Table of electron affinity, band gap and ionisation energy for films with (010) faces

The table covers 15 films with (010) faces. Its columns give the electron affinity, band gap and ionisation energy. Every value comes from a calculation with WC in GPAW. Relaxation of the structures was done first, with r2SCAN.

<table>
<tr><th>crystal</th><th>crystal structure</th><th>film</th><th>electron affinity (eV)</th><th>band gap (eV)</th><th>ionisation energy (eV)</th></tr>
<tr><td>Al2SiGeO7(010)</td><td>Cm</td><td>3.9 Å</td><td>4.4</td><td>1.25</td><td>5.689</td></tr>
<tr><td>HfO2(010)</td><td>Pca2_1</td><td>15.0 Å</td><td>3.4</td><td>3.68</td><td>7.086</td></tr>
<tr><td>GaIn2SbAs2(010)</td><td>Imm2</td><td>12.9 Å</td><td>4.1</td><td>0.49</td><td>4.561</td></tr>
<tr><td>Si4GeSn(010)</td><td>Imm2</td><td>12.0 Å, H-capped</td><td>3.7</td><td>0.40</td><td>4.102</td></tr>
<tr><td>Ge2BiSbTe5(010)</td><td>Cm</td><td>12.1 Å</td><td>3.9</td><td>0.66</td><td>4.540</td></tr>
<tr><td>ZrGeO4(010)</td><td>P2_1/c</td><td>9.3 Å</td><td>4.7</td><td>2.90</td><td>7.565</td></tr>
<tr><td>Al3InN4(010)</td><td>Cm</td><td>8.0 Å</td><td>3.8</td><td>1.58</td><td>5.413</td></tr>
<tr><td>Sr3As4(010)</td><td>Fdd2</td><td>13.3 Å</td><td>2.7</td><td>0.66</td><td>3.366</td></tr>
<tr><td>GaIn2P3(010)</td><td>Imm2</td><td>12.1 Å</td><td>3.9</td><td>1.10</td><td>5.026</td></tr>
<tr><td>Li5AlO4(010)</td><td>Pmmn</td><td>12.8 Å</td><td>1.5</td><td>3.31</td><td>4.771</td></tr>
<tr><td>SiGe(010)</td><td>Cm</td><td>3.9 Å, H-capped</td><td>2.8</td><td>2.09</td><td>4.885</td></tr>
<tr><td>SnSiO4(010)</td><td>P2_12_12</td><td>4.9 Å</td><td>4.9</td><td>2.99</td><td>7.934</td></tr>
<tr><td>SiGeO4(010)</td><td>Cmmm</td><td>6.1 Å</td><td>5.3</td><td>2.63</td><td>7.963</td></tr>
<tr><td>CuAsS(010)</td><td>Pnma</td><td>5.6 Å</td><td>4.0</td><td>0.90</td><td>4.899</td></tr>
<tr><td>Tl3AsSe2S(010)</td><td>Cm</td><td>4.8 Å</td><td>2.5</td><td>1.92</td><td>4.438</td></tr>
</table>

In most pairs of crystals, the one with the higher ionisation energy also has the larger band gap. Check Al2SiGeO7(010) and Li5AlO4(010) for yourself. Al2SiGeO7(010) has the higher ionisation energy (5.689 eV, against 4.771 eV for Li5AlO4(010)), yet its band gap (1.25 eV) is smaller than that of Li5AlO4(010) (3.31 eV). The crystals that contain oxygen number 6. They have a mean band gap of 2.79 eV. For the rest it is 1.09 eV.